Maximum shift of a host atom and outward shift of the neighbours of point defects in crystals that contain selenium

Below are 8 point defects in crystals that contain selenium with their maximum shift of a host atom and outward shift of the neighbours. We computed them with PBE, using the unnamed plane-wave code.

| crystal | crystal structure | defect | max. shift of a host atom (Å) | mean outward shift of neighbours (Å) |
|---|---|---|---|---|
| Tl3AsSe3 | R3m | Se-on-As antisite, cell of 28 atoms | 0.2 | 0.139 |
| CdHg2Se3 | P3m1 | Hg vacancy (site 1 of 2), cell of 23 atoms | 0.2 | -0.177 |
| ZrSeS | – | S vacancy (site 2 of 3), sheet, cell of 23 atoms | 0.4 | 0.400 |
| Bi2Se2O | – | Bi vacancy (4-fold site), sheet, cell of 19 atoms | 2.2 | 0.228 |
| Zn3Cd3TeSe3S2 | P31m | Te-on-Cd antisite, cell of 36 atoms | 0.2 | 0.099 |
| HgCdSe2 | R3m | Cd-on-Hg antisite, cell of 28 atoms | 0.0 | -0.021 |
| GaAuGeSe4 | I-4 | Se vacancy, cell of 34 atoms | 1.2 | 0.428 |
| Cr2SiGeSe6 | – | Ge-on-Cr antisite, sheet, cell of 30 atoms | 0.1 | 0.131 |

The Bi vacancy in Bi2Se2O has the largest maximum shift of a host atom, at 2.2 Å. The Cd-on-Hg antisite in HgCdSe2 has the smallest maximum shift of a host atom, at 0.0 Å. Where the maximum shift of a host atom is larger, the outward shift of the neighbours is usually larger too. The Hg vacancy in CdHg2Se3 is an exception. Its maximum shift of a host atom is larger than that of the Ge-on-Cr antisite in Cr2SiGeSe6 (0.2 Å against 0.1 Å), but its outward shift of the neighbours is smaller (-0.177 Å against 0.131 Å). Of the crystals, 3 contain cadmium. Their mean maximum shift of a host atom is 0.1 Å, against 0.8 Å for the others.